Below you'll find 9 crystals that contain hafnium with their mean nearest-neighbour distance and formation energy. These are calculated values. The method was PET-OMat-S, run in UPET.

| crystal | structure | mean nearest-neighbour distance (Å) | formation energy (eV/atom) |
|---|---|---|---|
| Hf8N5 | P-4m2 | 2.22 | -1.433 |
| HfNb3N4 | C2/c | 2.22 | -1.252 |
| Zr3Hf2N5 | I4/mmm | 2.26 | -1.813 |
| ZrHf2C2N | C2/m | 2.30 | -1.319 |
| Zr2HfTi4TaSi8 | Cm | 2.52 | -0.768 |
| Hf2P2S | P-3m1 | 2.59 | -0.819 |
| ZrHfTi2Si4 | Pmmm | 2.63 | -0.490 |
| ZrHfSnSe6 | P3m1 | 2.75 | -0.732 |
| Zr4Hf8Al3Ga | Fmm2 | 3.03 | -0.143 |

Crystals with a higher formation energy mostly have a larger mean nearest-neighbour distance as well. It is a tendency, not a strict rule. Against this, HfNb3N4 has a higher formation energy than Zr3Hf2N5 (-1.252 eV/atom against -1.813 eV/atom). Its mean nearest-neighbour distance, 2.22 Å, is smaller than that of Zr3Hf2N5, 2.26 Å.

Zr4Hf8Al3Ga comes out with the highest formation energy, -0.143 eV/atom. At the other end is Zr3Hf2N5, with -1.813 eV/atom. 4 crystals in the table contain nitrogen. Their mean formation energy is -1.454 eV/atom, against -0.590 eV/atom for the others.